## Density and mean nearest-neighbour distance of crystals of space group P-62m

The table below collects the density and mean nearest-neighbour distance for 11 crystals of space group P-62m, computed with AM05 in VASP. As for the mean atomic mass, that's read straight off the formula rather than computed.

| crystal | density (g/cm³) | mean nearest-neighbour distance (Å) | mean atomic mass (u) |
|---|---|---|---|
| TaAs | 10.9 | 2.5088 | 128 |
| TaP | 10.1 | 2.4139 | 106 |
| TaW2N3 | 16.1 | 2.1852 | 98 |
| TaN | 14.5 | 2.0747 | 97 |
| TaC | 13.5 | 2.1553 | 96 |
| ZrRuAs | 9.2 | 2.5891 | 89 |
| Pd2Si | 9.7 | 2.4562 | 80 |
| TaNb2N3 | 10.5 | 2.2087 | 68 |
| Ti3Pd3Si2Ge | 7.4 | 2.5024 | 66 |
| TiCoGe | 7.5 | 2.4384 | 60 |
| CaAgP | 5.2 | 2.7206 | 60 |

Broadly, crystals with a higher density have a smaller mean nearest-neighbour distance, though not every pair follows this. Take TaAs and TiCoGe, though. The density of TaAs is higher, 10.9 g/cm³ to 7.5 g/cm³, but its mean nearest-neighbour distance, at 2.5088 Å, is larger than the 2.4384 Å of TiCoGe.